Here we summarize LDA calculations in CP2K 2026.2 of the surface energy and work function for 7 films with (10-11) faces.

<table>
<tr><th>crystal</th><th>crystal structure</th><th>film</th><th>surface energy (J/m²)</th><th>work function (eV)</th></tr>
<tr><td>Y(10-11)</td><td>hcp</td><td>8.2 Å</td><td>1.18</td><td>3.4</td></tr>
<tr><td>Mg3Cd(10-11)</td><td>P6_3/mmc</td><td>3.7 Å</td><td>0.88</td><td>3.6</td></tr>
<tr><td>Zr(10-11)</td><td>hcp</td><td>12.1 Å</td><td>1.82</td><td>4.3</td></tr>
<tr><td>Te(10-11)</td><td>P3_121</td><td>9.5 Å</td><td>0.31</td><td>4.7</td></tr>
<tr><td>GeSb2Te2Se2(10-11)</td><td>R-3m</td><td>3.5 Å</td><td>0.52</td><td>5.0</td></tr>
<tr><td>GeSb2Te4(10-11)</td><td>R-3m</td><td>3.8 Å</td><td>0.52</td><td>5.1</td></tr>
<tr><td>B6P(10-11)</td><td>R-3m</td><td>9.5 Å</td><td>3.68</td><td>5.9</td></tr>
</table>

Knowing the work function of a crystal here tells you little about its surface energy. The mean surface energy is 0.45 J/m² for the 3 crystals that contain tellurium and 1.89 J/m² for all others. Of all the crystals listed, B6P(10-11) has the highest surface energy (3.68 J/m²) and Te(10-11) the lowest (0.31 J/m²).